In the following table I have gathered the maximum gap near the Fermi level and maximum atomic spin moment of 11 point defects in crystals that contain silicon, which were obtained from r2SCAN+D3(BJ) calculations carried out in the unnamed plane-wave code.

```
crystal     crystal structure                                      defect  max. gap near the Fermi level (eV)  max. spin moment of an atom (μB)
SiO2                   rutile                   V-doped, cell of 48 atoms                               1.344                              0.86
Mg2SiO4                spinel                Si vacancy, cell of 55 atoms                               4.804                              0.72
Si3SnO8                  C2/m  Si vacancy (site 2 of 2), cell of 47 atoms                               3.811                              0.64
SiC                  wurtzite                  Cu-doped, cell of 72 atoms                               1.521                              0.62
SiGe3Sn2N8                R3m  Sn vacancy (6-fold site), cell of 27 atoms                               0.587                              0.55
Si2GeN4                  Imma  Si vacancy (4-fold site), cell of 55 atoms                               1.757                              0.50
Si3SnC4                 P-43m                Sn vacancy, cell of 63 atoms                               0.900                              0.29
SiSe2                    Ibam                  Cu-doped, cell of 36 atoms                               1.551                              0.18
ScSiSe3                     –           Tl-doped, sheet, cell of 40 atoms                               0.619                              0.16
TiSiO4                  P-6m2                  Al-doped, cell of 36 atoms                               4.238                              0.14
SiS2                     Ibam                  In-doped, cell of 48 atoms                               3.044                              0.06
```

- Of all the crystals in the table, V-doped SiO2 has the largest maximum atomic spin moment at 0.86 μB, while In-doped SiS2 has the smallest maximum atomic spin moment at 0.06 μB.
- Knowing the maximum gap near the Fermi level of a crystal in this table does not give a clear indication of its maximum atomic spin moment.
- A mean maximum atomic spin moment of 0.59 μB is found for the 4 crystals that contain oxygen, against 0.34 μB for all the others.
- In terms of maximum gap near the Fermi level, Cu-doped SiC and Cu-doped SiSe2 are almost the same (1.521 eV against 1.551 eV), whereas their maximum atomic spin moment is clearly different (0.62 μB against 0.18 μB).